### Calculated density and band gap of crystals that contain oxygen

For 15 crystals that contain oxygen, the density and band gap given here were calculated with r2SCAN, using VASP.

```
crystal            density (g/cm³)  band gap (eV)
Ca3P2O8 (R-3m)               3.474            6.3
MgO (wurtzite)               2.852            4.2
HfGeN2O (Cc)                 5.762            3.9
ZrO2 (fluorite)              6.207            3.9
SnC3O8 (C2)                  4.167            3.6
BaSnPbO4 (Cmc2_1)            7.740            3.3
SnS2O6 (Pa-3)                3.653            3.0
Mg4CdO5 (I-4m2)              3.801            2.3
Hf2TiNbO8 (I-42m)            8.123            0.9
InCuSn2O6 (R3)               6.840            0.0
HfTi2TaO8 (C2/m)             7.086            0.0
CsRbSb2O6 (Fm-3m)            6.810            0.0
ZrNbO4 (P-4m2)               6.285            0.0
HfWSiGeO8 (P-1)              8.043            0.0
BaCoO3 (P6_3/mmc)            6.221            0.0
```

The band gap and the density tend to move in opposite directions: where the band gap is larger, the density is mostly lower. The tendency does not hold for BaSnPbO4 and BaCoO3. With a band gap of 3.3 eV, BaSnPbO4 exceeds BaCoO3 (0.0 eV) in this respect, but its density of 7.740 g/cm³ is higher than that of BaCoO3, which is 6.221 g/cm³. ZrO2 and SnS2O6 likewise depart from the tendency: ZrO2 has the larger band gap (3.9 eV against 3.0 eV), but its density of 6.207 g/cm³ is higher than that of SnS2O6, which is 3.653 g/cm³. The highest density in the table belongs to Hf2TiNbO8 (8.123 g/cm³), the lowest to MgO (2.852 g/cm³). A mean density of 7.253 g/cm³ is found for the 4 entries that contain hafnium, compared with 5.277 g/cm³ for the rest of the table.